# The ionisation energy and mean nearest-neighbour distance of films that contain mercury

The table below lists the ionisation energy and mean nearest-neighbour distance of 13 films that contain mercury. All values were calculated with r2SCAN in VASP 6.6.1.

```
crystal            crystal structure    film  ionisation energy (eV)  mean nearest-neighbour distance (Å)
ZnHgTeSe(11-20)                 P3m1   4.3 Å                     5.9                               2.4780
Zn2HgTe3(11-20)                 P3m1   8.8 Å                     5.4                               2.6375
MgHgSe2(11-20)                   R3m   4.3 Å                     6.1                               2.5260
ZnHg2Te3(010)                   Imm2  13.8 Å                     5.2                               2.7018
ZnHgSe2(11-20)                   R3m  10.4 Å                     5.7                               2.4787
K4HgP2(11-20)                   R-3m   8.4 Å                     2.8                               2.8443
CdHgS2(100)                   Pca2_1   7.2 Å                     6.0                               2.4602
ZnHg4Te5(11-20)                  R3m   4.5 Å                     5.3                               2.7099
HgCdTe2(110)                  Pmc2_1   8.0 Å                     5.3                               2.7700
Mg3HgSe2S2(11-20)               P3m1   6.2 Å                     6.1                               2.4542
HgPbS2(11-20)                    R3m   8.2 Å                     5.4                               2.5543
ZnBeHgTe3(010)                    Cm   4.3 Å                     5.6                               2.4735
Hg2TeS(11-20)                    R3m   6.6 Å                     5.4                               2.5935
```

As a rule, a larger mean nearest-neighbour distance goes with a lower ionisation energy, though the rule need not hold for every pair. The tendency does not hold for MgHgSe2(11-20) and ZnBeHgTe3(010). Although the mean nearest-neighbour distance is larger for MgHgSe2(11-20), at 2.5260 Å compared with 2.4735 Å, its ionisation energy of 6.1 eV is higher than the 5.6 eV of ZnBeHgTe3(010).